# Data set of crystals of space group C2 with band gap and volume per atom

With PBE in CP2K, the band gap and volume per atom were calculated for 11 crystals of space group C2. The table collects the results. Usually, PBE underestimates band gaps relative to measured ones. As with any set of calculations of this kind, it remains open whether every crystal can be made. Some are known only on paper.

```
crystal     band gap (eV)  volume per atom (Å³)
Zn7Cu3              0.000                 13.78
Cd6TeSe3S2          0.512                 29.68
InAu4Sb             0.000                 21.81
SiGe2SnO8           2.732                 16.06
Cu6HS2Cl            0.296                 14.73
Al8Cu3Ru            0.000                 15.22
Si3SeO8             3.650                 14.91
NbNiSi2Ge2          0.000                 15.21
Ti2RuSeS2           0.000                 15.73
LuScSi2O7           4.584                 12.27
ZrSnO4              2.615                 26.51
```

At the top end of the volume per atom range stands Cd6TeSe3S2 with 29.68 Å³. The bottom end is LuScSi2O7 with 12.27 Å³. Between volume per atom and band gap there is no evident trend across the listed crystals.